## Calculated elastic constant C44, minimum direct gap, Debye temperature and density of crystals of space group P-4m2

Calculations with PBEsol in VASP were carried out for 8 crystals of space group P-4m2, and the resulting elastic constant C44, minimum direct gap, Debye temperature and density are collected below.

| crystal | C44 (GPa) | minimum direct gap (eV) | elastic Debye temperature (K) | density (g/cm³) |
|---|---|---|---|---|
| Sc2AlInN4 | 65.6 | 1.77 | 463 | 4.4 |
| ScAlP2 | 4.5 | 1.25 | 244 | 2.4 |
| Nb2Co2SiGe | 109.6 | 1.21 | 515 | 7.6 |
| BeHgS2 | 40.9 | 1.10 | 286 | 5.9 |
| Zn2TeS | 36.6 | 0.89 | 271 | 5.2 |
| Al2Ga2Sb3As | 39.4 | 0.54 | 281 | 4.8 |
| Si5Ge3 | 70.9 | 0.50 | 485 | 3.6 |
| LiIn3Sb2Te2 | 16.4 | 0.18 | 171 | 5.3 |

A higher Debye temperature mostly goes with a higher elastic constant C44. An exception is seen for ScAlP2 and LiIn3Sb2Te2: ScAlP2 has the higher Debye temperature of the two (244 K against 171 K), yet its elastic constant C44 is lower (4.5 GPa against 16.4 GPa). Values of the elastic constant C44 range from 4.5 GPa for ScAlP2 to 109.6 GPa for Nb2Co2SiGe.